Values: band gaps of 6 crystals that contain strontium, obtained from WC calculations run in GPAW. The geometries come from an earlier relaxation with r2SCAN. The mean atomic mass is not a calculated result but follows from the formula.

\begin{tabular}{lrr}
\hline
crystal & band gap (eV) & mean atomic mass (u) \\
\hline
SrAlSi (P-6m2) & 0.00 & 47.56 \\
Sr6BiSbN2 (Fm-3m) & 0.29 & 88.45 \\
Sr2ZnN2 (I4/mmm) & 0.75 & 53.73 \\
Sr2TaAlO6 (P4/mmm) & 1.02 & 47.92 \\
Ba3SrZr2O8 (Amm2) & 3.10 & 57.86 \\
BaSrZr2O6 (P4/mmm) & 3.18 & 50.34 \\
\hline
\end{tabular}

Of all entries, BaSrZr2O6 has the largest band gap, at 3.18 eV, while SrAlSi has the smallest, at 0.00 eV. In this table, mean atomic mass and band gap show no clear relation.